# Density of states near the Fermi level, density and volume per atom across crystals of three elements

Calculations with PBE in VASP gave the density of states near the Fermi level, density and volume per atom listed here. The table holds 10 crystals of three elements.

```json
[
  {"crystal": "NaAuAs", "structure": "P6_3/mmc", "DOS within 0.2 eV of the Fermi level (states/eV per atom)": 0.61, "density (g/cm³)": 6.90, "volume per atom (Å³)": 23.639},
  {"crystal": "SmGa3Au", "structure": "I-4m2", "DOS within 0.2 eV of the Fermi level (states/eV per atom)": 1.79, "density (g/cm³)": 8.96, "volume per atom (Å³)": 20.627},
  {"crystal": "CaPd2As2", "structure": "I4/mmm", "DOS within 0.2 eV of the Fermi level (states/eV per atom)": 0.39, "density (g/cm³)": 6.87, "volume per atom (Å³)": 19.462},
  {"crystal": "Si5Ge4C", "structure": "I-4m2", "DOS within 0.2 eV of the Fermi level (states/eV per atom)": 0.07, "density (g/cm³)": 3.83, "volume per atom (Å³)": 19.183},
  {"crystal": "In2TeO2", "structure": "I4/mmm", "DOS within 0.2 eV of the Fermi level (states/eV per atom)": 0.22, "density (g/cm³)": 7.06, "volume per atom (Å³)": 18.318},
  {"crystal": "TaNbSi2", "structure": "R-3m", "DOS within 0.2 eV of the Fermi level (states/eV per atom)": 0.64, "density (g/cm³)": 8.01, "volume per atom (Å³)": 17.114},
  {"crystal": "Al3PN2", "structure": "P3m1", "DOS within 0.2 eV of the Fermi level (states/eV per atom)": 0.11, "density (g/cm³)": 2.87, "volume per atom (Å³)": 13.471},
  {"crystal": "TiTaN", "structure": "P4/nmm", "DOS within 0.2 eV of the Fermi level (states/eV per atom)": 0.97, "density (g/cm³)": 10.54, "volume per atom (Å³)": 12.754},
  {"crystal": "Mn3Cr3Ge2", "structure": "P-6m2", "DOS within 0.2 eV of the Fermi level (states/eV per atom)": 0.80, "density (g/cm³)": 7.96, "volume per atom (Å³)": 12.151},
  {"crystal": "ZrV3C4", "structure": "R-3m", "DOS within 0.2 eV of the Fermi level (states/eV per atom)": 0.50, "density (g/cm³)": 6.09, "volume per atom (Å³)": 9.949}
]
```

Sort the crystals by density. The density of states near the Fermi level then mostly rises along the list. So a higher density tends to go with a higher density of states near the Fermi level. Compare In2TeO2 with ZrV3C4. In2TeO2 has the higher density: 7.06 g/cm³ against 6.09 g/cm³. Its density of states near the Fermi level is lower, though: 0.22 states/eV per atom against 0.50 states/eV per atom. TiTaN has the highest density, at 10.54 g/cm³. Al3PN2 has the lowest, at 2.87 g/cm³.